Results for crystals that contain sulfur: formation energy, volume per atom, Fermi velocity and density of states near the Fermi level

For each of 15 crystals that contain sulfur, the table gives the formation energy, volume per atom, Fermi velocity and density of states near the Fermi level as calculated with PBEsol in VASP.

| crystal | formation energy (eV/atom) | volume per atom (Å³) | mean Fermi velocity (×10⁵ m/s) | DOS within 0.2 eV of the Fermi level (states/eV per atom) |
|---|---|---|---|---|
| HgPbS2 (P4/mmm) | -0.2719 | 23.0 | 7.2 | 0.23 |
| GaAuSO (P3m1) | -0.3903 | 16.3 | 2.5 | 0.48 |
| GaCuS2 (P4/mmm) | -0.3639 | 15.3 | 7.1 | 0.37 |
| NiPbS2 (P-3m1) | -0.3100 | 18.2 | 4.6 | 0.55 |
| Fe2SeS (P-6m2) | -0.2559 | 12.8 | 2.5 | 1.00 |
| NaSnS2 (R-3m) | -0.7326 | 21.7 | 3.6 | 0.52 |
| MnBiSeS (P3m1) | -0.2973 | 20.2 | 4.0 | 0.73 |
| Ni2SO (P3m1) | -0.4628 | 12.5 | 2.9 | 1.03 |
| NiPtS2 (P-3m1) | -0.1835 | 14.5 | 3.4 | 0.61 |
| MnCrTeS (P3m1) | -0.2226 | 17.1 | 2.7 | 0.55 |
| LiBTeS (Pmm2) | -0.3350 | 18.6 | 9.6 | 0.17 |
| ZrS (zinc blende) | -1.0198 | 23.0 | 3.4 | 1.07 |
| InAuS2 (P3m1) | -0.2314 | 24.3 | 3.9 | 0.18 |
| InS (NiAs type) | -0.4070 | 21.9 | 6.7 | 0.32 |
| Al2TeS (P4/mmm) | -0.2855 | 21.0 | 8.4 | 0.35 |

I split the table into the 3 crystals that contain tellurium and the others. The mean Fermi velocity is 6.9 ×10⁵ m/s in the first group and 4.3 ×10⁵ m/s in the second. Crystals with a higher density of states near the Fermi level mostly have a lower Fermi velocity. An exception to this is MnBiSeS. Its density of states near the Fermi level (0.73 states/eV per atom) is higher than that of GaAuSO (0.48 states/eV per atom), yet its Fermi velocity (4.0 ×10⁵ m/s) is higher than the 2.5 ×10⁵ m/s of GaAuSO.